The calculated isotopically pure lattice thermal conductivity at 300 K, formation energy and mean nearest-neighbour distance of a set of crystals of space group Imm2

Here are 7 crystals of space group Imm2, each with its isotopically pure lattice thermal conductivity at 300 K, formation energy and mean nearest-neighbour distance as calculated using PET-OMAD-S in UPET.

```
crystal,"lattice thermal conductivity at 300 K, single isotopes (W/(m K))",formation energy (eV/atom),mean nearest-neighbour distance (Å)
ZnCdHgSe3,1,-0.47,2.55
MgCd2SeS2,7,-0.84,2.51
Al5SbAs4,33,-0.36,2.48
Ga5SbAs4,18,-0.26,2.47
Al2GaAs3,36,-0.39,2.46
AlIn2P3,28,-0.32,2.42
B3SbAsP,175,0.04,2.06
```

- A higher formation energy tends to go with a smaller mean nearest-neighbour distance in this table.
- One pair that breaks the pattern is ZnCdHgSe3 and MgCd2SeS2. Although ZnCdHgSe3 has a higher formation energy (-0.47 eV/atom, compared with -0.84 eV/atom for MgCd2SeS2), its mean nearest-neighbour distance is larger (2.55 Å, compared with 2.51 Å).
- The formation energy spans the range from -0.84 eV/atom for MgCd2SeS2 to 0.04 eV/atom for B3SbAsP.